Effective electron mass and band gap of sheets that contain sulfur

The table lists 13 sheets that contain sulfur with their effective electron mass and band gap. All values come from GLLB-SC calculations run in GPAW. One point on the geometry. The structures come from an earlier relaxation with r2SCAN+D3(BJ).

| crystal | form | electron mass (mₑ) | band gap (eV) |
|---|---|---|---|
| W2MoSeS5 | 2 layers | 0.372 | 1.7 |
| Ga4Se3S | 2 layers | 0.254 | 2.8 |
| HfS2 | 3 layers | 0.491 | 2.3 |
| W3SeS5 | single layer | 0.307 | 2.4 |
| Ga2SeS | 2 layers | 0.472 | 2.9 |
| W2TeS3 | single layer | 0.418 | 2.2 |
| PtSnSe2S2 | single layer | 0.472 | 2.1 |
| ZrHfTiS6 | single layer | 0.595 | 1.7 |
| Hf2TiS6 | 2 layers | 0.619 | 1.4 |
| ZrSn2S6 | single layer | 0.742 | 2.2 |
| ZnPS3 | 2 layers | 0.274 | 3.7 |
| TiPt2Se4S2 | 2 layers | 0.995 | 0.7 |
| ZrS2 | 2 layers | 0.563 | 2.3 |

TiPt2Se4S2 has the largest effective electron mass here, 0.995 mₑ. Ga4Se3S has the smallest, 0.254 mₑ. Now compare the effective electron mass with the band gap. Crystals whose effective electron mass is larger mostly have a smaller band gap. This is a tendency, not a strict rule. Not every pair follows this. For ZrS2, the effective electron mass is 0.563 mₑ, above the 0.372 mₑ of W2MoSeS5. But the band gap of ZrS2 is 2.3 eV, which is larger than the 1.7 eV of W2MoSeS5. Look at the 3 crystals that contain titanium. On average their effective electron mass is 0.736 mₑ. For the rest it is 0.436 mₑ.